The entries of the following table give the effective hole mass and lattice thermal conductivity at 300 K of 6 crystals of three elements, as computed with r2SCAN in VASP. Unlike the other columns, the mean atomic mass does not come from the calculations. It is fixed by the formula of each crystal.

```
crystal  structure  hole mass (mₑ)  lattice thermal conductivity at 300 K (W/(m K))  mean atomic mass (u)
MgHgTe2       P3m1           0.183                                             2.10                120.02
NaBeBi    P6_3/mmc           0.184                                             5.49                 80.33
GaAlP2         R3m           0.283                                            54.69                 39.66
RbCdP       P4/nmm           0.527                                             2.64                 76.28
LiIrS2       P-3m1           0.761                                            13.72                 65.82
MgSiO3         R3c           1.786                                            21.48                 20.08
```

Sorting the crystals by mean atomic mass reveals a general tendency for the effective hole mass to be smaller where the mean atomic mass is higher. The trend does not hold for every pair. For RbCdP the mean atomic mass is 76.28 u, higher than the 39.66 u of GaAlP2, but the effective hole mass of RbCdP is 0.527 mₑ, which is larger than the 0.283 mₑ found for GaAlP2.